The densities in this table come from PBEsol calculations in VASP and cover 6 crystals that contain silver. I took the mean atomic mass straight from the formula, not from the calculations.

| crystal | structure | mean atomic mass (u) | density (g/cm³) |
|---|---|---|---|
| AlAgPtRu | P4/nmm | 107.8 | 12.2 |
| Ag2S | Cmcm | 82.6 | 7.1 |
| LaAgPb5 | P4/mmm | 183.3 | 10.6 |
| Al4Ag3AuO8 | Imm2 | 47.3 | 7.1 |
| Ag4Cl3F | P4/mmm | 69.6 | 6.1 |
| TlAgSe | Pnma | 130.4 | 9.3 |

Of all entries, AlAgPtRu has the highest density, at 12.2 g/cm³, and Ag4Cl3F has the lowest, at 6.1 g/cm³. Where the density is higher, the mean atomic mass is usually higher too. One case against the trend: for AlAgPtRu the density is 12.2 g/cm³ and the mean atomic mass is 107.8 u, for LaAgPb5 the density is 10.6 g/cm³ and the mean atomic mass is 183.3 u. The higher density here comes with the lower mean atomic mass. Volume per atom: 28.667 Å³ for LaAgPb5, 14.623 Å³ for AlAgPtRu. This is why LaAgPb5 ends up less dense despite its heavier atoms. Density is mass per atom divided by volume per atom, and the volume ratio wins.